### Crystals of space group R-3m: volume per atom and density

We calculated volume per atom and density for 18 crystals of space group R-3m with WC, running GPAW 26.7.0. The values follow. The mean atomic mass column follows directly from each formula.

```
crystal,mean atomic mass (u),volume per atom (Å³),density (g/cm³)
MgS2,29.48,20.319,2.4
Mg2SeS,39.91,18.849,3.5
NaScO2,24.99,11.612,3.6
MgSe2,60.75,24.586,4.1
MgCdS2,50.21,18.630,4.5
MgTe2,93.17,32.265,4.8
KLuS2,69.55,23.978,4.8
AlCu,45.26,13.428,5.6
CdSnS2,73.81,21.736,5.6
ScInN2,46.95,11.849,6.6
PbSnS2,97.51,24.598,6.6
GaAgO2,52.40,12.115,7.2
TlBiS2,119.37,26.053,7.6
CoAgO2,49.70,10.459,7.9
TlBiSe2,142.83,28.669,8.3
TlBiTe2,167.14,33.528,8.3
Fe6SiSn,60.23,11.877,8.4
CuPt,129.31,13.560,15.8
```

The largest volume per atom is that of TlBiTe2, at 33.528 Å³, and the smallest is that of CoAgO2, at 10.459 Å³. Crystals with a larger volume per atom mostly have a higher mean atomic mass as well. The tendency fails for MgS2 and Fe6SiSn: volume per atom 20.319 Å³ against 11.877 Å³, mean atomic mass 29.48 u against 60.23 u. The crystal with the larger volume per atom, MgS2, has the lower mean atomic mass.